We begin with a table of 11 films that contain cobalt and their surface energy and work function. The values come from calculations with r2SCAN+rVV10, carried out in the unnamed plane-wave code.

| crystal | crystal structure | film | surface energy (J/m²) | work function (eV) |
|---|---|---|---|---|
| Co3Si(0001) | P6_3/mmc | 5.9 Å | 2.7 | 5.044 |
| CoPtSi4(11-20) | R-3m | 5.8 Å | 1.8 | 5.005 |
| CoNi2Si6(100) | Immm | 3.8 Å | 1.8 | 4.706 |
| CoP2(010) | P2_1/c | 8.3 Å | 2.1 | 5.305 |
| CoAuSi2(100) | Pmn2_1 | 7.0 Å | 1.7 | 4.876 |
| CoS(10-10) | NiAs type | 14.3 Å | 1.0 | 5.330 |
| VCoCu(010) | Imm2 | 3.5 Å | 3.1 | 4.504 |
| CoSn2(101) | I4/mcm | 8.2 Å | 1.0 | 4.439 |
| ThCoSi3(100) | I4mm | 6.2 Å | 1.6 | 3.992 |
| CeCo2Si2(100) | I4/mmm | 5.8 Å | 2.4 | 4.076 |
| CoRe3(10-10) | P6_3/mmc | 9.2 Å | 3.8 | 4.817 |

Of all the crystals listed, CoS(10-10) has the largest work function, at 5.330 eV. The smallest work function belongs to ThCoSi3(100), at 3.992 eV. No clear connection between the surface energy and the work function can be seen among the crystals listed.